# Calculated surface energy and mean nearest-neighbour distance for films with (11-20) faces

We calculate the surface energy and mean nearest-neighbour distance of 11 films with (11-20) faces with PET-OMAD-S+D3(BJ), using UPET 0.3.1, and collect the results below.

\begin{tabular}{lrrrr}
\hline
crystal & crystal structure & film & surface energy (J/m²) & mean nearest-neighbour distance (Å) \\
\hline
B3SbAs2(11-20) & P3m1 & 7.0 Å & 1.8 & 2.05 \\
GaInN2(11-20) & P3m1 & 8.5 Å & 1.8 & 1.95 \\
Mg5SeS4(11-20) & R3m & 8.1 Å & 0.8 & 2.39 \\
MgTe(11-20) & wurtzite & 6.9 Å & 0.5 & 2.72 \\
Al3As2P(11-20) & P3m1 & 4.0 Å & 1.0 & 2.36 \\
MgZnO2(11-20) & R-3m & 6.1 Å & 2.4 & 2.00 \\
ZnSiN2(11-20) & R3m & 6.1 Å & 1.7 & 1.74 \\
GaAlN2(11-20) & P3m1 & 4.7 Å & 2.6 & 1.84 \\
CuScO2(11-20) & R-3m & 4.8 Å & 1.6 & 1.86 \\
CdPbTeSe(11-20) & P3m1 & 9.2 Å & 0.3 & 2.70 \\
YAgSe2(11-20) & P3m1 & 4.1 Å & 0.7 & 2.71 \\
\hline
\end{tabular}

A higher surface energy usually goes with a smaller mean nearest-neighbour distance in this set. MgZnO2(11-20) and ZnSiN2(11-20) go the other way. MgZnO2(11-20) has the higher surface energy, 2.4 J/m² against 1.7 J/m², and still its mean nearest-neighbour distance is larger, 2.00 Å against 1.74 Å.